# Calculated change in volume per atom and distance to the site's neighbours for point defects in crystals that contain yttrium

The 9 point defects in crystals that contain yttrium in the following table were each treated with PBE in VASP, and the table shows the calculated change in volume per atom and distance to the site's neighbours.

```
crystal	crystal structure	defect	change in volume (%)	mean distance to neighbours (Å)
YNb6Sn6	P6/mmm	16.7% Al	-1.2	2.89
YScN2	P3m1	Al-doped, cell of 36 atoms	-1.1	2.25
Y3ScO6	R3	Hf-doped, cell of 30 atoms	-1.1	2.14
ErYFe4	F-43m	Lu-doped, cell of 24 atoms	-0.4	3.02
YBi2ClO4	P4/mmm	Cd-doped, cell of 32 atoms	-0.2	2.28
YSc2AlN4	C2/m	12.5% Zr, +1% biaxial strain in the (100) plane	0.1	2.26
LaYScAlO6	R3	Ba-doped, cell of 40 atoms	1.1	2.54
YNbSi2O8	I-4m2	12.5% Ga	1.8	1.83
LaY5O9	Cm	10% Sr	2.2	2.56
```

The largest distance to the site's neighbours here is that of Lu-doped ErYFe4, 3.02 Å, and the smallest is found for YNbSi2O8 with 12.5% Ga, 1.83 Å. Knowing the change in volume per atom of a crystal in this table tells us little about its distance to the site's neighbours. For the 5 crystals that contain oxygen, the mean distance to the site's neighbours comes to 2.27 Å. For all other crystals it is 2.60 Å.